Shear modulus, maximum zone-centre phonon frequency without LO shift and elastic constant C11 of crystals that contain ruthenium: calculated values

We calculated the shear modulus, maximum zone-centre phonon frequency without LO shift and elastic constant C11 of 15 crystals that contain ruthenium with PET-OMat-S, running UPET, and the values are set out in the table below. The mean atomic mass was not a result of the calculations. It followed directly from the formula.

| crystal | structure | shear modulus (GPa) | max. phonon at Γ, no LO shift (cm⁻¹) | mean atomic mass (u) | C11 (GPa) |
|---|---|---|---|---|---|
| NiPdRuSi6 | P3m1 | 24.11 | 348.28 | 48.3 | 177 |
| CrRuN2 | P3m1 | 33.43 | 602.86 | 45.3 | 231 |
| Co4PtRuSi6 | I-42m | 35.02 | 396.32 | 58.4 | 239 |
| Ti2RuMo | Heusler | 57.04 | 257.90 | 73.2 | 304 |
| Al4Ni2AgRu | R-3m | 57.32 | 317.12 | 54.3 | 253 |
| Zr2RuC | P6_3/mmc | 59.20 | 511.10 | 73.9 | 248 |
| ZrMn2Ru4Mo | R-3m | 71.95 | 225.29 | 87.7 | 329 |
| TiGaNiRu | P4mm | 77.61 | 317.70 | 69.3 | 270 |
| V2FeRu | P4/mmm | 78.64 | 305.84 | 64.7 | 326 |
| Nb2RuC | P6_3/mmc | 90.11 | 623.71 | 74.7 | 380 |
| TiRu2Mo | P4/mmm | 105.86 | 281.68 | 86.5 | 395 |
| Ti2Al3PtRu4 | R3m | 107.57 | 319.66 | 77.6 | 344 |
| Co5Ru3 | P-6m2 | 115.19 | 264.52 | 74.7 | 395 |
| NiIrRu | I4mm | 148.24 | 250.91 | 117.3 | 506 |
| CoRu4 | P-3m1 | 156.00 | 262.42 | 92.6 | 492 |

The elastic constant C11 ranged from 177 GPa for NiPdRuSi6 to 506 GPa for NiIrRu. The shear modulus and the elastic constant C11 went largely together: a higher shear modulus usually came with a higher elastic constant C11. One exception was Zr2RuC: its shear modulus was higher than that of Ti2RuMo (59.20 GPa against 57.04 GPa), yet its elastic constant C11, 248 GPa, was lower than the 304 GPa of Ti2RuMo.